The change in volume per atom and distance to the site's neighbours of point defects in crystals that contain nitrogen

Below are calculated values for 12 point defects in crystals that contain nitrogen. The table gives the change in volume per atom and distance to the site's neighbours, computed with LDA in VASP.

| crystal | crystal structure | defect | change in volume (%) | mean distance to neighbours (Å) |
|---|---|---|---|---|
| MoN | P6_3/mmc | 25% Lu | 5.97 | 2.36 |
| TaNbN2 | Pmm2 | P-doped, cell of 32 atoms | 3.04 | 2.33 |
| Sc2InN3 | P-3m1 | 4.17% O | −0.11 | 2.33 |
| Al7GaN8 | Cm | 12.5% Si | 10.01 | 2.28 |
| TaNbVN3 | P3m1 | S-doped, cell of 24 atoms | 3.73 | 2.27 |
| TaNb2CN2 | C2 | B-doped, +2.4% biaxial strain in the (100) plane, cell of 24 atoms | 0.31 | 2.26 |
| Al3Ga3P4N2 | Cm | 16.7% Cd | 1.11 | 2.19 |
| Ta2VN3 | P-6 | 25% Nb, −2.25% biaxial strain in the (0001) plane | −0.12 | 2.10 |
| Sc5AlN6 | C2/m | Mn-doped, cell of 36 atoms | −1.94 | 2.10 |
| AlGaIn4N6 | P3m1 | 6.25% Sn | 0.33 | 2.07 |
| ZnGeN2 | R3m | C-doped, cell of 28 atoms | −0.18 | 1.95 |
| CuAsN2 | I-42d | Si-doped, cell of 32 atoms | −1.41 | 1.74 |

- The distance to the site's neighbours is largest for MoN with 25% Lu (2.36 Å) and smallest for Si-doped CuAsN2 (1.74 Å).
- In general, a larger change in volume per atom goes with a larger distance to the site's neighbours.
- An exception to the trend: Al3Ga3P4N2 with 16.7% Cd has a larger change in volume per atom than Sc2InN3 with 4.17% O (1.11 % against −0.11 %), but a smaller distance to the site's neighbours (2.19 Å against 2.33 Å).
- The 3 crystals that contain niobium have a mean distance to the site's neighbours of 2.29 Å. The others have a mean of 2.12 Å.